The following mean nearest-neighbour distance, effective electron mass and minimum direct gap values were obtained from GPAW 26.7.0 calculations with PBEsol. The set comprised 10 crystals of four elements.

```json
[
  {"crystal": "MgZnPbS3", "structure": "P3m1", "mean nearest-neighbour distance (Å)": 2.63, "electron mass (mₑ)": 0.28, "minimum direct gap (eV)": 1.5},
  {"crystal": "ZrHfSn2Se8", "structure": "C2", "mean nearest-neighbour distance (Å)": 2.53, "electron mass (mₑ)": 0.63, "minimum direct gap (eV)": 0.8},
  {"crystal": "SrAlGaSe4", "structure": "P4/nbm", "mean nearest-neighbour distance (Å)": 2.53, "electron mass (mₑ)": 0.30, "minimum direct gap (eV)": 2.0},
  {"crystal": "CaZnHgS3", "structure": "P3m1", "mean nearest-neighbour distance (Å)": 2.46, "electron mass (mₑ)": 0.13, "minimum direct gap (eV)": 0.8},
  {"crystal": "ZnCdSi2S6", "structure": "R3", "mean nearest-neighbour distance (Å)": 2.28, "electron mass (mₑ)": 0.57, "minimum direct gap (eV)": 1.5},
  {"crystal": "NaHf2BiO6", "structure": "P4/mmm", "mean nearest-neighbour distance (Å)": 2.20, "electron mass (mₑ)": 0.41, "minimum direct gap (eV)": 2.5},
  {"crystal": "Ca2ZrSnO6", "structure": "P4/mmm", "mean nearest-neighbour distance (Å)": 2.18, "electron mass (mₑ)": 0.33, "minimum direct gap (eV)": 3.2},
  {"crystal": "B3BiSbAs", "structure": "P3m1", "mean nearest-neighbour distance (Å)": 2.17, "electron mass (mₑ)": 0.30, "minimum direct gap (eV)": 0.5},
  {"crystal": "MgZnCd2O4", "structure": "Cm", "mean nearest-neighbour distance (Å)": 2.02, "electron mass (mₑ)": 0.11, "minimum direct gap (eV)": 0.4},
  {"crystal": "Zr2HfSiO8", "structure": "Immm", "mean nearest-neighbour distance (Å)": 1.92, "electron mass (mₑ)": 0.82, "minimum direct gap (eV)": 2.5}
]
```

No clear relation between the mean nearest-neighbour distance and the effective electron mass was found in this table. The mean nearest-neighbour distance ranged from 1.92 Å for Zr2HfSiO8 to 2.63 Å for MgZnPbS3.